The table lists density of states near the Fermi level, Fermi velocity, maximum zone-centre phonon frequency without LO shift and mean nearest-neighbour distance for 9 crystals of two elements, calculated with optB88-vdW in VASP.

```
crystal	structure	DOS within 0.2 eV of the Fermi level (states/eV per atom)	mean Fermi velocity (×10⁵ m/s)	max. phonon at Γ, no LO shift (cm⁻¹)	mean nearest-neighbour distance (Å)
TaMo	CsCl type	0.6	7.954	219.1	2.796
WMo	CsCl type	0.5	6.330	171.6	2.749
TaAl3	Cmmm	0.5	5.458	340.6	2.741
TiAl3	Cu3Au type	0.6	5.064	336.5	2.811
TiAl3	Cmmm	0.6	4.575	350.1	2.741
TiSi	Cmmm	0.6	4.156	349.0	2.635
NiW	Pmma	0.8	3.835	239.9	2.614
FeCo	CsCl type	0.8	3.527	227.3	2.452
VPt	Pmma	1.1	3.056	250.6	2.681
```

Of the crystals listed, TiAl3 (Cu3Au type) has the largest mean nearest-neighbour distance (2.811 Å) and FeCo the smallest mean nearest-neighbour distance (2.452 Å). A larger mean nearest-neighbour distance generally goes with a higher Fermi velocity in this set. Against this tendency, TiAl3 (Cu3Au type) has a larger mean nearest-neighbour distance than WMo (2.811 Å against 2.749 Å) and still a lower Fermi velocity (5.064 ×10⁵ m/s against 6.330 ×10⁵ m/s).